**Films with (110) faces: surface energy and band gap**

We ran PBE+D3 in CP2K on 6 films with (110) faces. What came out is the surface energy and band gap you see in the table.

| crystal | crystal structure | film | surface energy (J/m²) | band gap (eV) |
|---|---|---|---|---|
| BaTe(110) | rock salt | 7.5 Å | 0.7 | 0.638 |
| CdO(110) | rock salt | 11.7 Å | 1.5 | 0.000 |
| LuSe(110) | rock salt | 8.0 Å | 1.1 | 0.000 |
| ZnCl2(110) | I-42d | 9.7 Å | 0.3 | 3.550 |
| Cd2As2O7(110) | C2/m | 11.1 Å | 0.6 | 1.802 |
| GaCuSe2(110) | I-42d | 4.0 Å | 0.5 | 1.675 |

Put the surface energy next to the band gap. Mostly, when one goes up, the other goes down. But look at Cd2As2O7(110) and GaCuSe2(110). Cd2As2O7(110) has the higher surface energy, 0.6 J/m² against 0.5 J/m². Yet its band gap is larger: 1.802 eV against 1.675 eV.